# Results for point defects in crystals that contain oxygen: maximum shift of a host atom and defect formation energy

I've put the maximum shift of a host atom and defect formation energy of 9 point defects in crystals that contain oxygen into the table below. The figures come from MACE-MPA-0+D3(BJ) calculations run in MACE 0.3.16.

| crystal | crystal structure | defect | max. shift of a host atom (Å) | defect formation energy (eV) |
|---|---|---|---|---|
| ZnCdC2O6 | R-3 | C vacancy, cell of 39 atoms | 0.215 | 9.07 |
| CdH2O2 | P-3m1 | Cd vacancy, cell of 29 atoms | 0.613 | 4.97 |
| MgZn2O3 | P-3m1 | O vacancy (next to 6 Zn), cell of 23 atoms | 0.611 | 4.89 |
| TiO2 | P4_2/mnm | C interstitial, cell of 25 atoms | 1.504 | 4.82 |
| Na5ReO6 | C2/m | Na vacancy (site 2 of 3), cell of 35 atoms | 0.166 | 3.24 |
| SiGeO4 | Cmmm | Ge-on-Si antisite, cell of 24 atoms | 0.089 | 3.09 |
| PtO2 | Pnnm | Pt vacancy, cell of 23 atoms | 0.097 | 1.66 |
| SiO2 | P4_12_12 | He interstitial, cell of 25 atoms | 0.040 | 0.17 |
| ZrHf3O8 | I-42m | Hf-on-Zr antisite, cell of 48 atoms | 0.029 | -0.63 |

The C interstitial in TiO2 has the largest maximum shift of a host atom in the table, at 1.504 Å, and the Hf-on-Zr antisite in ZrHf3O8 the smallest, at 0.029 Å. Broadly, the larger the maximum shift of a host atom, the higher the defect formation energy, though the rule is not strict. The trend breaks down for the C interstitial in TiO2 and the C vacancy in ZnCdC2O6. Although the C interstitial in TiO2 has the larger maximum shift of a host atom of the two (1.504 Å and 0.215 Å), its defect formation energy is lower than that of the C vacancy in ZnCdC2O6 (4.82 eV and 9.07 eV). These are neutral defects, and the energies are for atoms swapped with the pure elements.